The following values of density and volume per atom were obtained from MACE-MPA-0 calculations in MACE for 8 crystals of three elements. The mean atomic mass is given by the formula of each crystal and does not come from the calculations.

| crystal | structure | mean atomic mass (u) | density (g/cm³) | volume per atom (Å³) |
|---|---|---|---|---|
| Fe3RuW2 | Ama2 | 106 | 13.71 | 12.8 |
| Nb6GaSn | Pm-3 | 93 | 8.47 | 18.3 |
| ZrNbN | P3m1 | 66 | 7.43 | 14.8 |
| V3WO8 | Cmmm | 39 | 5.81 | 11.1 |
| CaBiI | Fmmm | 125 | 5.80 | 35.9 |
| YHO | Fddd | 35 | 4.14 | 14.2 |
| CrHO2 | Cmcm | 21 | 4.06 | 8.7 |
| Al2BN3 | Cmc2_1 | 18 | 3.35 | 8.8 |

The largest volume per atom in the table belongs to CaBiI, at 35.9 Å³, and the smallest to CrHO2, at 8.7 Å³. The volume per atom broadly follows the mean atomic mass: where the mean atomic mass is higher, the volume per atom is mostly larger too. An exception is found in Fe3RuW2 and ZrNbN: although the mean atomic mass of Fe3RuW2 is higher (106 u against 66 u), its volume per atom is smaller than that of ZrNbN (12.8 Å³ against 14.8 Å³).